### Films that contain silicon: work function and mean nearest-neighbour distance

The values in this table are work function and mean nearest-neighbour distance for 10 films that contain silicon, calculated in VASP 6.6.1 at the PBEsol level.

| crystal | crystal structure | film | work function (eV) | mean nearest-neighbour distance (Å) |
|---|---|---|---|---|
| VCoSi(110) | half-Heusler | 5.7 Å | 4.52 | 2.26 |
| NiSi(010) | – | 10 Å, Ni at the surface | 4.95 | 2.31 |
| NiPdSi2(001) | P2_1 | 9.3 Å | 4.58 | 2.38 |
| LaNi2Si2(100) | I4/mmm | 8.2 Å | 3.80 | 2.40 |
| MoSi2(100) | – | 8 Å, Mo at the surface | 4.86 | 2.54 |
| Al2WMoSi2(100) | – | 8 Å, Al at the surface | 3.37 | 2.59 |
| Si2Sn(110) | I4/mmm | 4.7 Å | 4.27 | 2.61 |
| HfSiSe(100) | P4/nmm | 5.4 Å | 4.50 | 2.63 |
| BaSi2(11-20) | P6/mmm | 12.3 Å | 3.09 | 2.71 |
| Mg3Si2Pb(111) | – | 15 Å, Pb at the surface | 3.39 | 2.76 |

If you compare mean nearest-neighbour distances and work functions, the crystals with the larger mean nearest-neighbour distances mostly have the smaller work functions. An example that does not fit is MoSi2(100) against VCoSi(110): 2.54 Å against 2.26 Å in mean nearest-neighbour distance, but 4.86 eV against 4.52 eV in work function, so the work function of MoSi2(100) is larger.

HfSiSe(100) and LaNi2Si2(100) are another exception: HfSiSe(100) has the larger mean nearest-neighbour distance of the two (2.63 Å against 2.40 Å), yet its work function is larger, at 4.50 eV compared with 3.80 eV for LaNi2Si2(100). At the top end of the work function column sits NiSi(010) with 4.95 eV. At the bottom end sits BaSi2(11-20) with 3.09 eV.